We used SIESTA with revPBE+D3(BJ) to calculate the band gap, ionisation energy and electron affinity of 6 films that contain aluminium, and the table summarizes what came out. Each structure was first relaxed with PBEsol, and these calculations started from the result.

```
crystal             crystal structure   film  band gap (eV)  ionisation energy (eV)  electron affinity (eV)
AlGa2AsP2(010)                     Cm  5.9 Å           0.36                     5.1                   4.783
Al3In2As2P3(11-20)                R3m  6.1 Å           0.57                     5.2                   4.669
AlGaInN3(100)                    P2_1  4.9 Å           0.91                     4.8                   3.863
GaAlSb2(11-20)                    R3m  4.3 Å           1.32                     4.7                   3.400
AlB2N3(11-20)                    P3m1  8.2 Å           2.25                     5.1                   2.875
LiAlO2(001)                  P4_12_12  7.8 Å           3.91                     6.2                   2.304
```

No consistent trend links the ionisation energy to the electron affinity in these data. The mean ionisation energy is 4.9 eV among the 3 crystals that contain gallium and 5.5 eV among those that do not. At one end of the range sits LiAlO2(001), whose ionisation energy is 6.2 eV, and at the other end sits GaAlSb2(11-20), with 4.7 eV.